## Computed values for crystals that contain cobalt: elastic constant C13 and elastic constant C44

Calculated with MACE-MPA-0 in MACE 0.3.16, the elastic constant C13 and elastic constant C44 of 16 crystals that contain cobalt are set out below.

| crystal | C13 (GPa) | C44 (GPa) |
|---|---|---|
| NbCo6Si3Ge3 (P6mm) | 110 | 67.8 |
| CoCu (P4/nmm) | 119 | 96.3 |
| AlCoRuGe (P4mm) | 138 | 89.8 |
| Co3NiRu4 (P4/mmm) | 249 | 168.8 |
| CoNi2Ru (R3m) | 113 | 35.5 |
| NbAl5Co4 (P4/mmm) | 140 | 137.4 |
| Co8Pd3Ir3 (P3m1) | 114 | 73.8 |
| TiCo2PdSi8 (P4/mmm) | 131 | 73.5 |
| CoCu2Ag3Sn6 (P-3m1) | 47 | 27.3 |
| CoIrRuSi6 (I4mm) | 168 | 62.8 |
| Al2CoRu (P4mm) | 115 | 120.2 |
| TiCo8Mo3 (P-4m2) | 134 | 77.4 |
| Ti3Co3Si2Ge (P-6) | 166 | 117.1 |
| NbAl2Co (I-4m2) | 114 | 47.4 |
| Al5CoNi4 (P4/m) | 149 | 119.4 |
| La2TiCoS6 (P4/mmm) | 52 | 20.1 |

The elastic constants C13 and elastic constants C44 broadly rise together: crystals with a higher elastic constant C13 mostly show a higher elastic constant C44. CoIrRuSi6 is an exception: its elastic constant C13 is higher than that of Al2CoRu (168 GPa against 115 GPa), yet its elastic constant C44 is lower (62.8 GPa against 120.2 GPa). Although their elastic constants C13 are almost equal, at 115 GPa and 114 GPa, Al2CoRu and NbAl2Co differ clearly in elastic constant C44: 120.2 GPa against 47.4 GPa. Of the crystals listed, Co3NiRu4 has the highest elastic constant C44 (168.8 GPa) and La2TiCoS6 the lowest elastic constant C44 (20.1 GPa).